# Crystals of space group Cmcm: mean nearest-neighbour distance and maximum atomic spin moment

The mean nearest-neighbour distance and maximum atomic spin moment given here for 15 crystals of space group Cmcm are computed values. They come from PBE calculations carried out with VASP.

```
crystal	mean nearest-neighbour distance (Å)	max. spin moment of an atom (μB)
Hf3Ni2Si3	2.4583	0.0
Ni2CuIr	2.5433	0.2
CePtSi2	2.5983	0.3
CaIrO3	2.0899	0.4
MnB	1.9875	1.8
VPO4	1.6144	1.9
CoPbSO	2.2387	2.4
NbCrO4	1.8738	2.8
MgMn2O4	1.9465	3.5
FeAgO2	2.0362	3.7
Fe2OF3	2.0023	4.0
FeAsO4	1.7570	4.0
VFeO4	1.7654	4.0
FePO4	1.6105	4.0
TaFeO4	1.8791	4.0
```

In mean nearest-neighbour distance, VPO4 and FePO4 are almost the same, with 1.6144 Å and 1.6105 Å. In maximum atomic spin moment, they differ markedly, with 1.9 μB and 4.0 μB. Crystals with a larger mean nearest-neighbour distance tend to have a smaller maximum atomic spin moment. The trend is not strict.

Compare Fe2OF3 with VPO4. The mean nearest-neighbour distance is 2.0023 Å for Fe2OF3 and 1.6144 Å for VPO4. The maximum atomic spin moment, however, is 4.0 μB for Fe2OF3 and 1.9 μB for VPO4, so that of Fe2OF3 is larger. The 11 crystals that contain oxygen have a mean maximum atomic spin moment of 3.2 μB. For the others, the mean is 0.6 μB.